The numbers in this table are calculated, not measured: maximum shift of a host atom, outward shift of the neighbours and defect formation energy for 10 point defects in crystals that contain carbon, from MACE-MPA-0 runs in MACE.

| crystal | crystal structure | defect | max. shift of a host atom (Å) | mean outward shift of neighbours (Å) | defect formation energy (eV) |
|---|---|---|---|---|---|
| Ge7C | P-43m | Ge vacancy (next to 1 C), cell of 31 atoms | 0.49 | 0.3 | 1.4 |
| Si3SnPbC3 | – | Si-on-C antisite (site 2 of 3), sheet, cell of 32 atoms | 0.40 | 0.3 | 2.0 |
| Si2Pb3C | I-4m2 | Pb-on-Si antisite, cell of 30 atoms | 0.26 | 0.2 | 0.1 |
| Ta2Nb3CN4 | Cm | Nb vacancy (next to 2 C and 4 N), cell of 29 atoms | 0.16 | 0.1 | 2.8 |
| Ta4C3 | R3m | Ta vacancy (site 1 of 4), cell of 27 atoms | 0.07 | 0.1 | 3.2 |
| LaC2 | I4/mmm | La vacancy, cell of 23 atoms | 0.07 | 0.1 | 5.0 |
| Si4Ge3C | Amm2 | Ge-on-Si antisite (next to 4 Ge), cell of 32 atoms | 0.05 | 0.0 | 0.0 |
| NbGaC2 | P6_3mc | Ga-on-Nb antisite, cell of 32 atoms | 0.06 | 0.0 | 1.9 |
| HfTaNbC3 | I4mm | Ta-on-Hf antisite, cell of 30 atoms | 0.04 | 0.0 | 0.8 |
| SiC | wurtzite | C vacancy, cell of 35 atoms | 0.06 | -0.1 | 3.3 |

Maximum shift of a host atom and outward shift of the neighbours tend to go up together here: where the maximum shift of a host atom is larger, the outward shift of the neighbours is mostly larger as well. Not every pair follows it. For the C vacancy in SiC the maximum shift of a host atom is 0.06 Å and for the Ta-on-Hf antisite in HfTaNbC3 it is 0.04 Å, but the outward shift of the neighbours of the C vacancy in SiC (-0.1 Å) is smaller than that of the Ta-on-Hf antisite in HfTaNbC3 (0.0 Å). The maximum shift of a host atom runs from 0.04 Å for the Ta-on-Hf antisite in HfTaNbC3 up to 0.49 Å for the Ge vacancy in Ge7C. For the record: neutral defects only, and the energies assume atoms are exchanged with the pure elements.